Calculated values: densities of states near the Fermi level of crystals that contain lithium

The table below lists the densities of states near the Fermi level of 8 crystals that contain lithium, calculated with optB88-vdW in CP2K 2026.2. Before these calculations, all structures had been relaxed using PBEsol. Unlike the other columns, the mean atomic mass is derived from the formula rather than from the calculations.

```
crystal            mean atomic mass (u)  DOS within 0.2 eV of the Fermi level (states/eV per atom)
Sr4LiMg (I422)                     63.6                                                       1.02
LiMgPt4 (P-6)                     135.3                                                       0.46
LiGa2Ir (Heusler)                  84.7                                                       0.40
LiAl2Ir (Heusler)                  63.3                                                       0.39
Li2GaPt (F-43m)                    69.7                                                       0.34
LiAl2Pd (Heusler)                  41.8                                                       0.22
Li3Al2 (R-3m)                      15.0                                                       0.19
LiC6 (P6/mmm)                      11.3                                                       0.16
```

Among these crystals, Sr4LiMg shows the highest density of states near the Fermi level (1.02 states/eV per atom), while LiC6 shows the lowest (0.16 states/eV per atom). As a rule, though with some exceptions, the density of states near the Fermi level is higher for crystals whose mean atomic mass is higher.

The tendency does not hold for LiGa2Ir and Sr4LiMg: LiGa2Ir has the higher mean atomic mass of the two, 84.7 u against 63.6 u, but its density of states near the Fermi level, 0.40 states/eV per atom, is lower than that of Sr4LiMg, 1.02 states/eV per atom. In terms of mean atomic mass, Sr4LiMg (63.6 u) and LiAl2Ir (63.3 u) are almost indistinguishable. Their density of states near the Fermi level, however, is 1.02 states/eV per atom and 0.39 states/eV per atom respectively.